For 17 point defects in crystals that contain sulfur, we calculated defect formation energy and gap between filled and empty levels with r2SCAN in the unnamed code. The results are in the table.

```
crystal,crystal structure,defect,defect formation energy (eV),gap between filled and empty levels (eV)
Zn2CdHgS4,Cm,"Hg-on-Cd antisite, +1% biaxial strain in the (10-10) plane, cell of 32 atoms",1.210,1.1
W4S3O5,–,"O vacancy (site 4 of 4), sheet, cell of 35 atoms",4.548,1.0
Rb2MnS2,Ibam,"Mn vacancy, cell of 29 atoms",2.885,0.0
TiSnS4,Imma,"Sn vacancy, cell of 35 atoms",4.188,0.3
Be4Se3S,P-43m,"S vacancy, cell of 63 atoms",5.660,2.2
W2MoS6,–,"S vacancy (next to 2 Mo and 1 W), sheet, cell of 26 atoms",3.068,1.0
MgCdSeS,P3m1,"Mg vacancy, cell of 35 atoms",5.852,0.0
Cd6Se5S,R3,"S-on-Se antisite (site 2 of 3), cell of 24 atoms",-0.084,1.2
Hg5Te2S3,R3m,"S vacancy (site 2 of 3), cell of 29 atoms",1.087,0.0
Cd5HgSe5S,R3,"Cd interstitial, cell of 25 atoms",0.569,0.9
ZnCd3S4,P-42m,"S vacancy, −0.5% biaxial strain in the (001) plane, cell of 31 atoms",2.776,2.3
KAuS,Cmcm,"Au interstitial, cell of 25 atoms",2.504,0.0
Pb7TeSeS5,R3m,"S vacancy (site 2 of 5), cell of 41 atoms",2.422,0.3
ThSO,P4/nmm,"O vacancy, cell of 23 atoms",6.342,0.5
KBiS2,R-3m,"Bi-on-S antisite, cell of 28 atoms",3.098,0.0
Mg3Pb4Se4S3,R3m,"Pb-on-Mg antisite (site 3 of 3), cell of 42 atoms",1.703,0.7
GeS,–,"Ge-on-S antisite, sheet, cell of 32 atoms",2.998,0.9
```

The highest defect formation energy is found for the O vacancy in ThSO (6.342 eV), the lowest defect formation energy for the S-on-Se antisite in Cd6Se5S (-0.084 eV). We see no clear link between the defect formation energy and the gap between filled and empty levels here.

Each defect is neutral. The energies assume atoms are exchanged with the pure elements.